## Films that contain phosphorus: ionisation energy, minimum direct gap and electron affinity

This page collects calculated ionisation energy, minimum direct gap and electron affinity for 8 films that contain phosphorus. The calculations were carried out in VASP at the HSE03 level. The crystal structures had been relaxed with r2SCAN before these calculations.

| crystal | crystal structure | film | ionisation energy (eV) | minimum direct gap (eV) | electron affinity (eV) |
|---|---|---|---|---|---|
| AlGaPN(11-20) | P3m1 | 3.5 Å | 6.082 | 3.3 | 2.8 |
| AlGaIn3P5(11-20) | R3m | 4.0 Å | 5.934 | 2.7 | 3.5 |
| In5Sb3P2(100) | Imm2 | 4.4 Å | 5.337 | 1.9 | 3.5 |
| Ga5Sb2As2P(11-20) | R3m | 4.1 Å | 5.438 | 2.0 | 3.6 |
| Cd2PCl(11-20) | P3m1 | 6.4 Å | 5.684 | 1.7 | 4.0 |
| Al3GaInP5(11-20) | R3m | 7.8 Å | 5.903 | 2.1 | 4.0 |
| AlP(110) | zinc blende | 9.7 Å | 6.079 | 1.8 | 4.5 |
| AlSiP3(001) | Pnma | 12.1 Å | 5.357 | 1.1 | 4.5 |

A tendency can be seen for the electron affinity to be smaller in crystals whose minimum direct gap is larger. An exception is found for Al3GaInP5(11-20) and In5Sb3P2(100): the minimum direct gap of Al3GaInP5(11-20) is larger (2.1 eV against 1.9 eV), yet its electron affinity is larger (4.0 eV against 3.5 eV). The 4 crystals that contain gallium have a mean electron affinity of 3.5 eV, the others one of 4.1 eV.